Below are the mean nearest-neighbour distance and density of 8 crystals of space group I-4m2. They were calculated with PET-OMAD-S. The program was UPET. Unlike the other columns, the mean atomic mass does not come from the calculations. It is read off the formula.

\begin{tabular}{lrrr}
\hline
crystal & mean nearest-neighbour distance (Å) & density (g/cm³) & mean atomic mass (u) \\
\hline
In2GeTe2S2 & 2.74 & 5.7 & 88.8 \\
LaSiGe & 2.68 & 6.0 & 79.9 \\
InSi & 2.77 & 5.7 & 71.5 \\
Sc2GeSe4 & 2.66 & 5.0 & 68.3 \\
Mg5Te3Se2 & 2.67 & 3.6 & 66.2 \\
MgZn2Se2S & 2.41 & 4.3 & 57.5 \\
Ga2CuPS2 & 2.30 & 4.4 & 49.7 \\
Al5SbAs2P2 & 2.44 & 3.4 & 46.8 \\
\hline
\end{tabular}

No crystal in the table has a mean nearest-neighbour distance above that of InSi, which is 2.77 Å. None has a mean nearest-neighbour distance below that of Ga2CuPS2, which is 2.30 Å. The table shows a tendency. The mean nearest-neighbour distance mostly grows with the mean atomic mass. Compare In2GeTe2S2 with InSi. The mean atomic mass is higher for In2GeTe2S2 (88.8 u against 71.5 u). The mean nearest-neighbour distance is smaller for In2GeTe2S2 (2.74 Å against 2.77 Å). This runs against the tendency.